The table below lists the minimum direct gap and electron affinity of 8 films with (110) faces, all calculated with PBE in Quantum ESPRESSO 7.5.

| crystal | crystal structure | film | minimum direct gap (eV) | electron affinity (eV) |
|---|---|---|---|---|
| YN(110) | rock salt | 6.9 Å | 1.0 | 1.9 |
| KI(110) | CsCl type | 12.3 Å | 3.0 | 2.0 |
| SnC(110) | zinc blende | 3.6 Å, H-capped | 3.3 | 2.1 |
| Al2O3(110) | C2/m | 11.4 Å | 3.3 | 3.2 |
| SiC(110) | zinc blende | 12.3 Å, H-capped | 1.8 | 3.2 |
| Ga2InP3(110) | Cmc2_1 | 3.9 Å | 2.3 | 3.5 |
| Hf2Sn3O10(110) | – | 7 Å, Hf at the surface | 1.7 | 4.3 |
| SnSiO4(110) | I4_1/amd | 4.6 Å | 1.8 | 6.1 |

We find no clear pattern linking the electron affinity to the minimum direct gap in this set.